Calculated substitution energy and density of states near the Fermi level for gallium-doped crystals

This entry lists 15 gallium-doped crystals together with their substitution energy and density of states near the Fermi level, which I obtained from PBE calculations in CP2K.

| crystal | crystal structure | defect | substitution energy (eV) | DOS within 0.4 eV of the Fermi level (states/eV per atom) |
|---|---|---|---|---|
| BaMg2Al2 | Cm | Ga-doped, cell of 30 atoms | -0.42 | 0.5 |
| IrSi | Pnma | Ga-doped, cell of 32 atoms | 0.79 | 0.4 |
| CoPtO2 | R-3m | Ga-doped, cell of 28 atoms | -1.29 | 0.3 |
| Zn2Al5 | C2/m | Ga-doped, +1.5% biaxial strain in the (001) plane, cell of 35 atoms | 0.00 | 0.4 |
| Al3Ru2 | I4/mmm | Ga-doped, cell of 25 atoms | 0.68 | 0.3 |
| CaSiGe | R3m | Ga-doped, cell of 36 atoms | -0.13 | 0.2 |
| W3MoSi8 | Cmmm | Ga-doped, cell of 36 atoms | 0.48 | 0.2 |
| CoNi3Si4 | R3 | Ga-doped, cell of 32 atoms | -0.26 | 0.3 |
| Zr2Au | I4/mmm | Ga-doped, cell of 27 atoms | 0.51 | 0.7 |
| MoSi3C4 | Cm | Ga-doped, cell of 32 atoms | 1.37 | 0.2 |
| SiC | Pmm2 | Ga-doped, +2.4% biaxial strain in the (010) plane, cell of 32 atoms | -2.44 | 0.1 |
| Si5Ge3C2 | R3m | Ga-doped, cell of 30 atoms | 0.06 | 0.1 |
| Si | I4_1/amd | Ga-doped, cell of 32 atoms | 0.14 | 0.4 |
| W3Si5Ge | Imm2 | Ga-doped, cell of 27 atoms | 0.43 | 0.2 |
| Si2GeC | Pmm2 | Ga-doped, cell of 32 atoms | -0.13 | 0.2 |

The substitution energy ranges from -2.44 eV for Ga-doped SiC to 1.37 eV for Ga-doped MoSi3C4. There is no clear tendency linking the density of states near the Fermi level to the substitution energy among these crystals. I treat the defects as neutral and give their energies for atoms exchanged with the pure elements.